### Minimum direct gaps of crystals of four elements

Using GPAW 26.7.0 at the LDA level, we have calculated the minimum direct gaps of 17 crystals of four elements, and the table below sets them side by side. All crystal structures had first been relaxed with PBE, and the calculations were then carried out on those structures. The column for the mean atomic mass requires no calculation, as it is given by the formula of each crystal.

| crystal | mean atomic mass (u) | minimum direct gap (eV) |
|---|---|---|
| Sr6SiGeO2 (Imm2) | 66 | 0.16 |
| ZnPbTeSe (P3m1) | 120 | 1.36 |
| CsScMo2O8 (P-3m1) | 41 | 3.50 |
| BaCaTi2O6 (P4mm) | 37 | 1.99 |
| Li2NbBiO6 (R3) | 41 | 1.52 |
| Mg2ZrGeO6 (R3) | 31 | 3.98 |
| Na2TaNbO6 (P4/m) | 42 | 2.12 |
| Li8TiGeO8 (Amm2) | 17 | 4.35 |
| SrZrAl2O6 (R32) | 33 | 3.46 |
| Al2GaInN4 (P3m1) | 37 | 1.06 |
| Al2GaAs2P (Cm) | 51 | 1.40 |
| Li2NbCo3O8 (R-3m) | 29 | 0.63 |
| MgZnGe2O4 (Pm) | 37 | 2.33 |
| Sc2AlCu3O6 (C2/m) | 34 | 2.27 |
| CaLiGaF6 (P-31c) | 26 | 6.11 |
| LiMgAlF6 (P-31c) | 19 | 7.26 |
| Ge2Sn2Te3Se (Cm) | 106 | 0.43 |

In most cases, a crystal with a larger minimum direct gap has a lower mean atomic mass, though this should be read as a tendency rather than a strict rule. Looking closely, CsScMo2O8 and Li2NbCo3O8 do not fit the pattern. The minimum direct gap is 3.50 eV for CsScMo2O8 and 0.63 eV for Li2NbCo3O8, while the mean atomic mass is 41 u for CsScMo2O8 and 29 u for Li2NbCo3O8, so the mean atomic mass of CsScMo2O8 is higher. In the table, LiMgAlF6 has the largest minimum direct gap and Sr6SiGeO2 the smallest, with values of 7.26 eV and 0.16 eV respectively.